Computed volume per atom, formation energy, density and maximum zone-centre phonon frequency without LO shift of selected crystals that contain rubidium

The table lists the volume per atom, formation energy, density and maximum zone-centre phonon frequency without LO shift of 16 crystals that contain rubidium, calculated with PET-OMat-S in UPET 0.3.1.

```
crystal              volume per atom (Å³)  formation energy (eV/atom)  density (g/cm³)  max. phonon at Γ, no LO shift (cm⁻¹)
Rb4AgCl5 (Immm)                     33.83                       -1.75              3.1                                   166
CsRbICl (P4mm)                      50.68                       -1.84              3.1                                    90
Rb4CuBiBr3 (P-6m2)                  49.41                       -1.05              3.2                                   327
Rb2HfCl6 (Fm-3m)                    31.48                       -2.18              3.3                                   321
Rb3TaSe4 (I-42m)                    46.86                       -1.07              3.3                                   265
RbYBr2Cl2 (R3m)                     33.11                       -2.13              3.4                                   236
Rb2CaSnBr6 (P4/mmm)                 39.37                       -1.68              3.4                                   191
Rb2TaCl6 (Fm-3m)                    30.44                       -1.82              3.4                                   326
RbSr3AsSe2 (P4/mmm)                 37.67                       -1.29              3.7                                   178
RbScCuN2 (P-4m2)                    19.06                       -0.45              3.9                                   553
CsRbSnBr6 (F-43m)                   38.57                       -1.38              3.9                                   197
Rb2Mg2BiSb (P4mm)                   36.02                       -0.51              4.2                                   239
RbVCuN2 (P-4m2)                     16.41                       -0.25              4.6                                   520
RbCrCuN2 (P-4m2)                    16.30                        0.00              4.7                                   508
CsRbFe4As4 (Cmmm)                   21.76                       -0.27              5.7                                   295
RbTl6Au4 (P-6m2)                    27.94                       -0.12             11.3                                    88
```

For most crystals in the table, a higher density corresponds to a higher formation energy. RbYBr2Cl2 has a higher density than Rb4CuBiBr3 (3.4 g/cm³ against 3.2 g/cm³), but its formation energy is lower (-2.13 eV/atom against -1.05 eV/atom).